We run r2SCAN calculations in the unnamed plane-wave code on 7 lanthanum-doped crystals that contain silicon and collect their substitution energy and density of states near the Fermi level in the table below.

```
crystal   crystal structure                                                               defect  substitution energy (eV)  DOS within 0.4 eV of the Fermi level (states/eV per atom)
SrPt2Si              P6_222                                           La-doped, cell of 36 atoms                     −0.60                                                      0.371
CaSi2                  R-3m                                           La-doped, cell of 24 atoms                     −0.29                                                      0.208
YSi2               I4_1/amd                                           La-doped, cell of 30 atoms                     −0.25                                                      0.436
ThCu2Si2             I4/mmm                                           La-doped, cell of 25 atoms                     −0.18                                                      0.248
CeCo2Si2             I4/mmm                                           La-doped, cell of 25 atoms                      0.29                                                      1.002
ThTc2Si2             I4/mmm  La-doped, +1.6% biaxial strain in the (001) plane, cell of 25 atoms                      0.41                                                      0.830
Y5Si3              P6_3/mcm                                           La-doped, cell of 32 atoms                      0.52                                                      0.571
```

The density of states near the Fermi level runs from 0.208 states/eV per atom for La-doped CaSi2 up to 1.002 states/eV per atom for La-doped CeCo2Si2. The table shows a clear tendency. Crystals whose substitution energy is higher mostly have a density of states near the Fermi level that is higher too. Compare La-doped Y5Si3 with La-doped CeCo2Si2. With 0.52 eV against 0.29 eV, La-doped Y5Si3 has the higher substitution energy, yet its density of states near the Fermi level of 0.571 states/eV per atom comes out lower than the 1.002 states/eV per atom we find for La-doped CeCo2Si2.

We treat all defects as neutral, and we take their energies for atoms exchanged with the pure elements.